Calculated shear modulus, formation energy and mean nearest-neighbour distance of crystals of space group F-43m that contain germanium

The table gives the shear modulus, formation energy and mean nearest-neighbour distance of 8 crystals of space group F-43m that contain germanium, all of which I computed at the r2SCAN level using VASP.

| crystal | shear modulus (GPa) | formation energy (eV/atom) | mean nearest-neighbour distance (Å) |
|---|---|---|---|
| ZrMnIrGe | 86.41 | −0.38 | 2.683 |
| HfMnIrGe | 93.12 | −0.43 | 2.665 |
| TiMnIrGe | 117.62 | −0.52 | 2.587 |
| MnCoRhGe | 79.35 | −0.44 | 2.554 |
| FeCoRuGe | 82.93 | −0.21 | 2.535 |
| GeSnO4 | 20.97 | −1.49 | 1.764 |
| TiGeO4 | 22.60 | −2.44 | 1.757 |
| SiGeO4 | 42.46 | −2.34 | 1.625 |

Of all entries, FeCoRuGe has the highest formation energy (−0.21 eV/atom) and TiGeO4 the lowest (−2.44 eV/atom). I observe a tendency for the formation energy to increase along with the mean nearest-neighbour distance, with some exceptions. Compare HfMnIrGe and FeCoRuGe. The mean nearest-neighbour distance of HfMnIrGe is larger (2.665 Å against 2.535 Å), but its formation energy is lower (−0.43 eV/atom against −0.21 eV/atom), contrary to the tendency. The series TiMnIrGe −0.52 eV/atom, ZrMnIrGe −0.38 eV/atom, HfMnIrGe −0.43 eV/atom shows a formation energy that changes direction along the group. The mean formation energy is −2.09 eV/atom for the 3 crystals that contain oxygen and −0.40 eV/atom for those that do not. For GeSnO4 and TiGeO4, the formation energies (−1.49 eV/atom and −2.44 eV/atom) differ clearly, although the mean nearest-neighbour distances (1.764 Å and 1.757 Å) are nearly the same.